**Crystals that contain hydrogen: calculated volume per atom and density**

For 19 crystals that contain hydrogen, we calculated the volume per atom and density with r2SCAN+rVV10, using VASP, and collect the results in the following table. The mean atomic mass in the table is not a result of the calculations. It follows directly from the chemical formula.

| crystal | mean atomic mass (u) | volume per atom (Å³) | density (g/cm³) |
|---|---|---|---|
| CsH (rock salt) | 67.0 | 31.1 | 3.6 |
| Li2TlH3 (R-3m) | 36.9 | 18.9 | 3.2 |
| K2AuH3 (P-3m1) | 46.4 | 16.7 | 4.6 |
| SnH2 (I4_1/amd) | 40.2 | 15.8 | 4.2 |
| BaTeH6 (R-3) | 33.9 | 14.1 | 4.0 |
| SnH2 (rutile) | 40.2 | 13.7 | 4.9 |
| NaH (rock salt) | 12.0 | 13.5 | 1.5 |
| ScAlH6 (Fm-3m) | 9.7 | 11.9 | 1.4 |
| SrSiH6 (Amm2) | 15.2 | 9.1 | 2.8 |
| GaCdH5 (P4/mmm) | 26.7 | 8.4 | 5.3 |
| GaPdH5 (P4/mmm) | 25.9 | 8.2 | 5.2 |
| CaSiH6 (Amm2) | 9.3 | 8.1 | 1.9 |
| YbH3 (Fm-3m) | 44.0 | 8.0 | 9.2 |
| SrSiH6 (P4/mmm) | 15.2 | 7.9 | 3.2 |
| ScAlH6 (R-3m) | 9.7 | 7.3 | 2.2 |
| ScAlH6 (R-3) | 9.7 | 7.2 | 2.2 |
| ScAlH6 (P4/mmm) | 9.7 | 6.4 | 2.5 |
| MgBH5 (P4/mmm) | 5.7 | 6.0 | 1.6 |
| BeH2 (fluorite) | 3.7 | 5.1 | 1.2 |

Of all entries, YbH3 shows the highest density, at 9.2 g/cm³, while BeH2 shows the lowest density, at 1.2 g/cm³. Looking down the table, one sees that the density mostly follows the mean atomic mass: crystals with a higher mean atomic mass usually have a higher density.

The trend does not hold for CsH and GaCdH5. Although CsH has the higher mean atomic mass of the two (67.0 u against 26.7 u), its density is lower than that of GaCdH5 (3.6 g/cm³ against 5.3 g/cm³). Its heavier atoms would make CsH denser, but its volume per atom of 31.1 Å³, against 8.4 Å³ for GaCdH5, more than offsets this. Density is mean atomic mass divided by volume per atom, which explains the result completely.